Crystals that contain aluminium: band gaps

To get a feel for how such data can be read, we start from a table of 15 crystals that contain aluminium. Their band gaps were calculated with HSE06@PBE in GPAW. The geometry of each crystal was taken from a previous relaxation, which used PBEsol as its method. One column needs no calculation at all: the mean atomic mass comes straight from the formula of each crystal.

| crystal | band gap (eV) | mean atomic mass (u) |
|---|---|---|
| AlGa5Sb6 (P3m1) | 0.717 | 92.2 |
| AlTlAsP (R3m) | 0.783 | 84.3 |
| AlGaIn4P6 (P1) | 1.840 | 61.8 |
| Al3Ga2BAs6 (P31m) | 1.390 | 56.7 |
| AlIn2N3 (Cm) | 1.569 | 49.8 |
| Sr2TaAlO6 (P4/mcc) | 4.619 | 47.9 |
| AlInO3 (R3m) | 3.863 | 38.0 |
| Zn2AlGa3O8 (R-3m) | 4.633 | 35.4 |
| TaAl3O7 (C222_1) | 4.608 | 34.0 |
| Al2GaInO6 (Pm) | 4.223 | 33.5 |
| AlInBN3 (P3m1) | 1.405 | 32.4 |
| Al5GaAsPN4 (P3) | 1.419 | 30.5 |
| KAlO2 (Fd-3m) | 4.606 | 24.5 |
| Al4GeO8 (C2/m) | 5.813 | 23.7 |
| Mg2Al3GaO8 (R-3m) | 6.253 | 23.4 |

In most cases, the crystal with the higher mean atomic mass of a pair is also the one whose band gap is smaller, so one property tends to fall as the other rises. An exception can be found in Sr2TaAlO6 and Al5GaAsPN4. With 47.9 u, Sr2TaAlO6 has a higher mean atomic mass than Al5GaAsPN4 with 30.5 u, yet its band gap (4.619 eV) is larger than the band gap of Al5GaAsPN4 (1.419 eV). Averaged over the 8 crystals that contain oxygen, the band gap is 4.827 eV. For all the other crystals, the average is 1.303 eV.

Calculations like these cannot tell us whether every one of these crystals can actually be made, and some of them exist only on paper.